Maximum atomic spin moment and formation energy computed for crystals that contain oxygen

Below are calculated values of the maximum atomic spin moment and formation energy for 12 crystals that contain oxygen, obtained with PBE+U in VASP.

```
crystal,structure,max. spin moment of an atom (μB),formation energy (eV/atom)
Rb4K2Ni2O5,P4_2/mnm,1.6,-1.243
KGa3NiO6,P-1,1.8,-1.975
NaVMnO5,Pmn2_1,2.9,-2.022
Li2Cr6AgO12,P-3,2.7,-2.086
SrCr2Ge2O8,P-3,2.9,-2.251
BaCr2Ga2O7,C2/c,2.9,-2.319
Sr3FeRuO6,R-3c,3.9,-2.438
NaFe3O2F6,P2_1/c,4.3,-2.456
Nb2Mn2O7,Fd-3m,4.7,-2.600
Ba4Cr2O7,Cmce,2.9,-2.717
KAl8Fe3O17,Cm,4.3,-2.902
Ba3Co2Si4O14,C2,3.0,-2.915
```

Of all the crystals listed, Rb4K2Ni2O5 has the highest formation energy (-1.243 eV/atom) and Ba3Co2Si4O14 the lowest (-2.915 eV/atom). The formation energy tends to run against the maximum atomic spin moment, being lower for most crystals whose maximum atomic spin moment is larger. Sr3FeRuO6 and Ba4Cr2O7 run against this tendency. Although the maximum atomic spin moment of Sr3FeRuO6 is larger, 3.9 μB as against 2.9 μB, its formation energy (-2.438 eV/atom) is higher than that of Ba4Cr2O7 (-2.717 eV/atom). Nb2Mn2O7 likewise breaks the pattern when set beside Ba3Co2Si4O14. With 4.7 μB, its maximum atomic spin moment is larger than the 3.0 μB of Ba3Co2Si4O14, but its formation energy (-2.600 eV/atom) is higher than that of Ba3Co2Si4O14 (-2.915 eV/atom). For the 3 crystals that contain barium, the mean formation energy comes to -2.650 eV/atom, and for the rest it comes to -2.219 eV/atom.

Calculations of this kind leave open whether every crystal here can be made, and some of them exist only on paper.